Crystals that contain magnesium compared by effective electron mass, volume per atom and formation energy

For 9 crystals that contain magnesium the table gives effective electron mass, volume per atom and formation energy, each value calculated at the LAK level with VASP.

```
crystal      structure  electron mass (mₑ)  volume per atom (Å³)  formation energy (eV/atom)
BaMgTe4         P2_1/c               0.464                 38.42                     -0.8929
Mg2P2O7           C2/m               0.464                 10.64                     -2.8500
Mg2Sb2O7          C2/m               0.361                 13.72                     -2.1218
Mg4TeS3             Cm               0.303                 25.31                     -1.4611
Mg3ZnSe4        P4/mmm               0.273                 20.50                     -1.1055
MgZn3S4           Pmm2               0.236                 20.92                     -1.2579
Mg2Bi2O7          C2/m               0.234                 14.96                     -1.5415
Mg2Cd2TeSe3         Cm               0.184                 30.16                     -1.0286
MgZnSe2            R3m               0.177                 25.16                     -1.1566
```

Of all the crystals here, the volume per atom is largest for BaMgTe4 (38.42 Å³) and smallest for Mg2P2O7 (10.64 Å³). Looking across the table, a larger volume per atom tends to come with a higher formation energy. Compare Mg4TeS3 with Mg3ZnSe4. The volume per atom is larger for Mg4TeS3 (25.31 Å³ against 20.50 Å³), but the formation energy of Mg4TeS3 is lower (-1.4611 eV/atom against -1.1055 eV/atom). If you split the table, the 3 crystals that contain tellurium come to a mean volume per atom of 31.30 Å³, and the rest to 17.65 Å³.